Calculations with PET-OMAD-S+D3(BJ) in UPET 0.3.1 gave the lattice parameter b and lattice parameter a shown here. The table contains 6 crystals of space group P1 that contain oxygen. The mean atomic mass follows directly from the formula of each crystal.

| crystal | mean atomic mass (u) | b (Å) | a (Å) |
|---|---|---|---|
| ScAlGa2O6 | 30.7 | 6.234 | 6.1244 |
| Na3LiVInO6 | 28.1 | 6.261 | 4.9202 |
| NaLi3VInO6 | 25.5 | 5.633 | 4.8987 |
| Li4AlGa3O8 | 24.5 | 5.332 | 4.9316 |
| H2SeO3 | 21.5 | 4.959 | 4.6272 |
| H2SO3 | 13.7 | 4.778 | 4.8056 |

As a rule, a higher mean atomic mass comes with a larger lattice parameter b. The trend is clear but not strict. Against the trend, the lattice parameter b of ScAlGa2O6 is smaller than that of Na3LiVInO6, at 6.234 Å against 6.261 Å. This holds although the mean atomic mass of ScAlGa2O6 is higher, at 30.7 u against 28.1 u. The largest value of the lattice parameter b is 6.261 Å, for Na3LiVInO6. The smallest is 4.778 Å, for H2SO3.